### Computed band gaps of crystals of space group P3m1 that contain selenium

We calculated the band gaps of 10 crystals of space group P3m1 that contain selenium. The method was MS2, and the program was GPAW. The results fill the table below. Before these calculations, the structures had been relaxed with rev-vdW-DF2. Unlike the other values, the mean atomic mass is fixed by the formula alone.

```
crystal      mean atomic mass (u)  band gap (eV)
ReWTe3Se                    138.6          0.000
WMoTe3Se                    123.6          0.684
W2TeSe3                     122.0          0.941
TaMo3Te7Se                  120.1          0.000
PtMo3Te3Se5                 105.0          0.000
Mo2TeSe2S                    84.9          0.574
WMoSe2S2                     83.6          0.541
AlGe2SbSe5                   76.5          0.317
VWSe2S2                      76.1          0.000
Zr2SeS3                      59.6          0.772
```

Knowing the mean atomic mass of a crystal in this table tells you little about its band gap. Similar mean atomic mass does not mean similar band gap. W2TeSe3 and TaMo3Te7Se show this, with a mean atomic mass of 122.0 u and 120.1 u but a band gap of 0.941 eV and 0.000 eV.

Keep in mind that a calculated crystal is not always a real one. These results do not show whether each can be made, and some exist only on paper.